### Crystals of space group R32, with bulk modulus, elastic constant C13 and density

For each of 18 crystals of space group R32, bulk modulus, elastic constant C13 and density are given. These were obtained with SevenNet-0, run in SevenNet 0.13.0. These calculations do not establish that every crystal listed can be made. Some of them exist only on paper.

```
crystal      bulk modulus (GPa)  C13 (GPa)  density (g/cm³)
YAlO3                       166     111.57            4.652
ScGaO3                      190     127.18            4.911
SrY2B2O7                     61      45.33            2.947
Co2Ru3Mo3                   260     233.26           10.627
AlInO3                      179     111.58            5.776
Ba3Cu3SiGe2                  41      29.55            5.385
ZnSiO3                      193      92.10            5.132
ZnSnO3                      153     102.48            6.478
LuYO3                       148      99.93            7.246
YInO3                       143     100.68            5.894
MgTiO3                      162     103.78            3.808
Co5Pd                       178     125.40            9.420
RbZn2BCl2O3                  25      15.04            2.834
GaBiO3                      150     108.76            8.187
ScAlO3                      198     120.72            3.866
MgGeO3                      167      90.80            4.826
YTlO3                       118      86.05            7.534
TiAlO3                      202     134.25            4.200
```

The highest elastic constant C13 is found for Co2Ru3Mo3 (233.26 GPa), the lowest for RbZn2BCl2O3 (15.04 GPa). A tendency is seen: as the bulk modulus rises, the elastic constant C13 mostly rises with it. The trend is not followed by ZnSiO3 and YAlO3. The bulk modulus of ZnSiO3 is higher (193 GPa, against 166 GPa for YAlO3), while the elastic constant C13 of ZnSiO3, at 92.10 GPa, is lower than the 111.57 GPa of YAlO3.